This table covers 9 crystals of three elements. It shows the elastic constant C13, minimum optical phonon frequency and elastic constant C33 of each. The values were computed with PET-OMat-S, using UPET.

```
crystal,C13 (GPa),min. optical phonon at Γ (cm⁻¹),C33 (GPa)
TlFe3S3 (P6_3/m),-6.7,22.45,69.3
Ge2Sn5C3 (R3m),9.1,21.00,53.8
Na2NiCl4 (I4_1/amd),23.1,25.34,27.0
Ga2GeC (P6_3/mmc),30.8,10.08,144.1
CrAuTe2 (P-3m1),51.2,32.63,82.6
TiSi2C3 (I-4m2),125.8,197.97,312.2
Mn2Ni5Pt (P4/mmm),131.7,120.04,234.0
FeCo2Ni (I4/mmm),135.8,191.60,229.1
FeCo2Ni (I-4m2),153.8,188.36,234.1
```

Crystals with a higher minimum optical phonon frequency mostly have a higher elastic constant C13 as well. This is a tendency, not a strict rule. TlFe3S3 and Ga2GeC go against this tendency. TlFe3S3 has the higher minimum optical phonon frequency, 22.45 cm⁻¹ against 10.08 cm⁻¹. Yet its elastic constant C13 is lower, -6.7 GPa against 30.8 GPa. The highest minimum optical phonon frequency belongs to TiSi2C3, with 197.97 cm⁻¹. The lowest belongs to Ga2GeC, with 10.08 cm⁻¹. Consider the 4 crystals that contain nickel. On average their minimum optical phonon frequency is 131.34 cm⁻¹. The other crystals average 56.83 cm⁻¹.